Table of volume per atom and density, crystals of space group Cmcm

Calculations with HSE06 in the unnamed code were carried out for 7 crystals of space group Cmcm. The table gives the resulting volume per atom and density. The column for mean atomic mass requires no calculation of the kind described above. It is determined by the formula.

| crystal | volume per atom (Å³) | mean atomic mass (u) | density (g/cm³) |
|---|---|---|---|
| ZrPb2 | 25.07 | 168.54 | 11.165 |
| BaAsF | 24.30 | 77.08 | 5.268 |
| TaSi2 | 14.86 | 79.04 | 8.830 |
| TiSi2 | 14.00 | 34.68 | 4.112 |
| SrCuO2 | 13.94 | 45.79 | 5.457 |
| MoSi2 | 13.44 | 50.71 | 6.267 |
| V3Ru | 12.94 | 63.47 | 8.145 |

The density ranges from 4.112 g/cm³ for TiSi2 to 11.165 g/cm³ for ZrPb2. In most cases, a crystal with a higher density also has a higher mean atomic mass. The tendency does not hold for MoSi2 and BaAsF. Although the density of MoSi2 is higher (6.267 g/cm³, compared with 5.268 g/cm³), its mean atomic mass of 50.71 u is lower than the 77.08 u of BaAsF. The lower density of BaAsF despite its heavier atoms is explained by its volume per atom, which is 24.30 Å³, compared with 13.44 Å³ for MoSi2.